This table reports calculated densities for 16 crystals that contain nitrogen. The calculations used PBEsol in VASP. Mean atomic masses were determined from the formulas and are not computed results.

```json
[
  {"crystal": "CrW2CN2", "structure": "Amm2", "density (g/cm³)": 13.45, "mean atomic mass (u)": 76.6},
  {"crystal": "AlGa2InAs2N2", "structure": "Pmm2", "density (g/cm³)": 5.51, "mean atomic mass (u)": 57.4},
  {"crystal": "Mo2N", "structure": "rutile", "density (g/cm³)": 9.37, "mean atomic mass (u)": 68.6},
  {"crystal": "Mg4SiGeSn2N8", "structure": "P1", "density (g/cm³)": 4.54, "mean atomic mass (u)": 34.2},
  {"crystal": "B5P3N2", "structure": "R3m", "density (g/cm³)": 3.12, "mean atomic mass (u)": 17.5},
  {"crystal": "ScGaIn2N4", "structure": "C2/m", "density (g/cm³)": 7.23, "mean atomic mass (u)": 50.0},
  {"crystal": "Y5InN6", "structure": "P2/m", "density (g/cm³)": 6.34, "mean atomic mass (u)": 53.6},
  {"crystal": "Ti2WN3", "structure": "P-3m1", "density (g/cm³)": 9.35, "mean atomic mass (u)": 53.6},
  {"crystal": "V2SiS2N2", "structure": "P-6m2", "density (g/cm³)": 4.64, "mean atomic mass (u)": 31.7},
  {"crystal": "HfTiTaNbN4", "structure": "P2/m", "density (g/cm³)": 11.06, "mean atomic mass (u)": 69.5},
  {"crystal": "Mg3ZnSi4N8", "structure": "P1", "density (g/cm³)": 3.56, "mean atomic mass (u)": 22.7},
  {"crystal": "NbNF", "structure": "Cmmm", "density (g/cm³)": 5.56, "mean atomic mass (u)": 42.0},
  {"crystal": "ZrGePb2N4", "structure": "Cm", "density (g/cm³)": 8.12, "mean atomic mass (u)": 79.3},
  {"crystal": "LiNbNCl", "structure": "P-6m2", "density (g/cm³)": 4.73, "mean atomic mass (u)": 37.3},
  {"crystal": "Hf3TiN2", "structure": "Amm2", "density (g/cm³)": 11.85, "mean atomic mass (u)": 101.9},
  {"crystal": "TaNbV2N4", "structure": "Pmm2", "density (g/cm³)": 9.34, "mean atomic mass (u)": 54.0}
]
```

The density ranges from 3.12 g/cm³ for B5P3N2 to 13.45 g/cm³ for CrW2CN2. The data show a tendency for the mean atomic mass to be higher in crystals whose density is higher.

Mo2N and ZrGePb2N4 run counter to this trend. The density is 9.37 g/cm³ for Mo2N and 8.12 g/cm³ for ZrGePb2N4, whereas the mean atomic mass is 68.6 u and 79.3 u, so that the mean atomic mass of Mo2N is lower despite its higher density. The volume per atom is 16.2 Å³ for ZrGePb2N4 and 12.2 Å³ for Mo2N. This difference outweighs the heavier atoms of ZrGePb2N4, which is why ZrGePb2N4 is the less dense crystal. Separating the 3 crystals that contain titanium from the others gives mean density values of 10.75 g/cm³ and 6.58 g/cm³, respectively.